**Crystals of space group Cm that contain oxygen and their band gap and mean nearest-neighbour distance**

The table below lists the band gap and mean nearest-neighbour distance of 12 crystals of space group Cm that contain oxygen, all calculated with PBEsol in VASP 6.6.1.

| crystal | band gap (eV) | mean nearest-neighbour distance (Å) |
|---|---|---|
| Y2ZrHfO7 | 4.36 | 2.01 |
| LaSc5Al2O12 | 3.86 | 1.92 |
| Na2BrClO6 | 3.80 | 1.74 |
| Al2Ga2GeO8 | 2.99 | 1.83 |
| LaAl2Bi5O12 | 2.47 | 2.02 |
| ZrGe3O8 | 2.37 | 1.90 |
| PbH2O2 | 2.31 | 1.29 |
| HfTi2Pb3O9 | 2.13 | 2.02 |
| Mg4GeSnSe4O4 | 0.44 | 2.06 |
| MgZnCd4O6 | 0.29 | 2.04 |
| In2Cd3GeO8 | 0.29 | 2.04 |
| TaNbW2S5O3 | 0.00 | 2.15 |

The largest mean nearest-neighbour distance in the table belongs to TaNbW2S5O3, at 2.15 Å, and the smallest to PbH2O2, at 1.29 Å. If we compare the mean nearest-neighbour distance with the band gap, the one generally rises as the other falls, though not in every case. One exception is Y2ZrHfO7 compared with PbH2O2. Although the mean nearest-neighbour distance of Y2ZrHfO7 is larger, at 2.01 Å against 1.29 Å, its band gap of 4.36 eV is larger than the 2.31 eV of PbH2O2. A close match in mean nearest-neighbour distance does not guarantee one in band gap. HfTi2Pb3O9 and In2Cd3GeO8, at 2.02 Å and 2.04 Å, have band gaps of 2.13 eV and 0.29 eV.